Below are calculated values of the band gaps for 10 crystals of space group Pnma that contain selenium. The method throughout was HSE06, run in VASP 6.6.1. The geometries used here come from an earlier relaxation with r2SCAN. No calculation was needed for the mean atomic mass, which is fixed by the formula.

\begin{tabular}{lrr}
\hline
crystal & mean atomic mass (u) & band gap (eV) \\
\hline
NaScSe2O6 & 32 & 5.36 \\
MnSeO3 & 36 & 4.19 \\
BiSeBr & 123 & 2.35 \\
BiSeI & 138 & 2.24 \\
CuSbSe2 & 86 & 1.23 \\
BaZrSe3 & 93 & 1.05 \\
As2Se3 & 77 & 1.01 \\
Sc2Se3 & 65 & 0.99 \\
AgSbSe & 103 & 0.62 \\
CuPSe & 58 & 0.00 \\
\hline
\end{tabular}

Sorting by mean atomic mass does not bring the band gap into any recognisable order here.